For this exercise we take 14 crystals of space group Cmmm and tabulate their minimum direct gaps, values that were calculated with HSE06@PBE using GPAW. We start from structures that had already been relaxed with PBEsol. The mean atomic mass is simply obtained from the formula of each crystal, not from the calculations.

| crystal | mean atomic mass (u) | minimum direct gap (eV) |
|---|---|---|
| InTl2Cl3 | 104.99 | 2.04 |
| TlBiCl4 | 92.53 | 2.37 |
| LiLa4AuO8 | 63.40 | 3.44 |
| Mg5ZnSe6 | 55.06 | 1.61 |
| CaHgF4 | 52.78 | 4.60 |
| SnTeO4 | 51.72 | 2.77 |
| BaSrZr2O6 | 50.34 | 5.29 |
| Na3BiO4 | 42.74 | 2.42 |
| Ge3SnO8 | 38.72 | 2.98 |
| CaCdF4 | 38.08 | 6.61 |
| ZrSiGe2O8 | 32.71 | 4.04 |
| Si2GeSnO8 | 31.29 | 4.46 |
| CaZnF4 | 30.24 | 7.50 |
| Si3GeO8 | 23.74 | 5.93 |

Broadly speaking, the crystals with a larger minimum direct gap are those with a lower mean atomic mass, though the link is a tendency rather than a rule. CaHgF4 and Ge3SnO8 go against this tendency. CaHgF4 has the larger minimum direct gap (4.60 eV against 2.98 eV), yet its mean atomic mass is higher: 52.78 u against 38.72 u.